**A table of distance to the site's neighbours, change in volume per atom and substitution energy for chlorine-doped crystals**

For 9 chlorine-doped crystals, distance to the site's neighbours, change in volume per atom and substitution energy were computed with UPET 0.3.1 at the PET-OMat-S level and are collected below.

\begin{tabular}{lrrrrr}
\hline
crystal & crystal structure & defect & mean distance to neighbours (Å) & change in volume (\%) & substitution energy (eV) \\
\hline
CdCu2SnTe2Se2 & Fmm2 & Cl-doped, cell of 32 atoms & 2.7000 & -1.068 & -0.7 \\
HfCu2Se3 & C2/m & Cl-doped, cell of 24 atoms & 2.8845 & 0.735 & 0.3 \\
Hf3CN2 & Immm & Cl-doped, cell of 30 atoms & 2.5432 & 2.816 & 3.0 \\
MgZnTe2 & P3m1 & Cl-doped, cell of 36 atoms & 2.8956 & -0.211 & -0.8 \\
ZrHf7CN7 & Cm & Cl-doped, cell of 32 atoms & 2.4946 & 3.087 & 3.8 \\
GeSnSb2Te5 & Cm & Cl-doped, cell of 36 atoms & 3.1633 & 0.354 & -1.2 \\
Ti3NbC4 & R-3m & Cl-doped, cell of 32 atoms & 2.3895 & 2.974 & 0.5 \\
CdHgS2 & P3m1 & Cl-doped, cell of 36 atoms & 2.9174 & 1.166 & -0.8 \\
Cu2ZnSnSe4 & I-42m & Cl-doped, cell of 32 atoms & 2.6422 & 0.530 & -0.2 \\
\hline
\end{tabular}

Crystals with a larger distance to the site's neighbours tend to have a lower substitution energy. This does not hold for Cl-doped HfCu2Se3 and Cl-doped CdCu2SnTe2Se2: Cl-doped HfCu2Se3 has the larger distance to the site's neighbours (2.8845 Å against 2.7000 Å), but its substitution energy is higher (0.3 eV against −0.7 eV). We find the smallest distance to the site's neighbours for Cl-doped Ti3NbC4, 2.3895 Å, and the largest for Cl-doped GeSnSb2Te5, 3.1633 Å. Here the defects carry no charge, and their energies assume atoms are exchanged with the pure elements.